For 10 single layers that contain tellurium, the ionisation energy, effective hole mass, electron affinity and mean nearest-neighbour distance were calculated with PBE. The calculations were performed with Quantum ESPRESSO, and the results are collected in the table.

| crystal | ionisation energy (eV) | hole mass (mₑ) | electron affinity (eV) | mean nearest-neighbour distance (Å) |
|---|---|---|---|---|
| GeTe | 4.2 | 0.1 | 3.4 | 2.74 |
| PtTe2 | 4.8 | 0.5 | 4.1 | 2.72 |
| MnBi2Te2Se2 | 5.2 | 0.3 | 4.6 | 2.89 |
| BiSbTe3 | 5.2 | 0.5 | 4.5 | 3.08 |
| Sc2Te2Se | 5.3 | 0.2 | 4.9 | 2.84 |
| GaInTe2 | 5.4 | 2.4 | 4.1 | 2.68 |
| Bi2Te3 | 5.4 | 0.6 | 4.5 | 3.12 |
| Bi2Te2Se | 5.5 | 0.7 | 4.6 | 3.08 |
| Zr2Hf2TeSe3S4 | 5.5 | 0.2 | 5.2 | 2.61 |
| La2MnTe2Se2 | 5.9 | 0.5 | 5.0 | 2.94 |

In general, a larger electron affinity is accompanied by a higher ionisation energy. Counter to this tendency, the ionisation energy of MnBi2Te2Se2 (5.2 eV) is lower than that of GaInTe2 (5.4 eV), even though the electron affinity of MnBi2Te2Se2 is larger (4.6 eV vs 4.1 eV). The largest electron affinity in the table is found for Zr2Hf2TeSe3S4, at 5.2 eV, and the smallest for GeTe, at 3.4 eV.